**Crystals of three elements: formation energy and mean nearest-neighbour distance**

The formation energy and mean nearest-neighbour distance below are computed values. We got them with PET-OMat-S in UPET, for 18 crystals of three elements.

```
crystal,structure,formation energy (eV/atom),mean nearest-neighbour distance (Å)
Pb5Te4Se,C2/m,-0.439,3.2100
Ca4IBr7,Cm,-2.125,2.9312
TaNbMo2,Pmmm,-0.076,2.7737
HfCoBi,half-Heusler,-0.337,2.6833
TiNbCu2,Pmmm,0.017,2.6343
FeNi2W7,Amm2,0.123,2.6116
MnNi3Pt4,P4mm,-0.155,2.6062
CoNi2Pd2,R3m,0.066,2.5591
ScTaFe4,P6_3mc,-0.209,2.5544
Al3Cu2Ag,Fmm2,-0.081,2.5363
MnRhAs,P-62m,-0.334,2.4956
Fe2CoNi,P4/mmm,0.006,2.4624
Mn2Fe5Pt,Amm2,0.042,2.4608
Be2Cd3S5,R3m,-0.671,2.2902
Ta5NbB4,P4/m,-0.657,2.2411
V3CN2,P-3m1,-0.844,2.0552
LuAlN2,I4_1/amd,-1.411,2.0505
CdSiN2,R3m,-0.134,1.8485
```

Which crystal has the highest formation energy? That's FeNi2W7, at 0.123 eV/atom. The lowest belongs to Ca4IBr7, at -2.125 eV/atom. The formation energy doesn't tell you much about the mean nearest-neighbour distance here. They aren't related in any clear way.